The table lists formation energy, estimated Vickers hardness and transverse speed of sound for 8 crystals of four elements. I calculated all values with PET-OMat-S in UPET 0.3.1. I cannot tell from these calculations whether every crystal here can be made. Some of them exist only on paper.

```
crystal       structure  formation energy (eV/atom)  estimated Vickers hardness (GPa)  transverse speed of sound (km/s)
Ga2BAsP2          I-4m2                      -0.153                               8.2                              3.54
Al5InAs3P3           Cm                      -0.486                               6.0                              3.42
Al3GaIn2P6           Cm                      -0.439                               6.0                              3.39
Al3GaSbAs3         Amm2                      -0.333                               5.3                              2.94
AlGa5As5P            Pm                      -0.372                               6.1                              2.94
AlGaInAs3          Imm2                      -0.333                               4.9                              2.63
Al4In4Sb5As3       Pmm2                      -0.182                               3.8                              2.30
Al2In3Sb3As2       Imm2                      -0.171                               3.6                              2.22
```

Of all entries, Ga2BAsP2 has the highest transverse speed of sound (3.54 km/s) and Al2In3Sb3As2 the lowest (2.22 km/s). Crystals with a higher estimated Vickers hardness mostly have a higher transverse speed of sound too. AlGa5As5P and Al5InAs3P3 go against this. AlGa5As5P has the higher estimated Vickers hardness (6.1 GPa against 6.0 GPa), yet its transverse speed of sound is lower: 2.94 km/s against 3.42 km/s. Averaged over the 4 crystals that contain phosphorus, the transverse speed of sound is 3.32 km/s. For the others it is 2.52 km/s.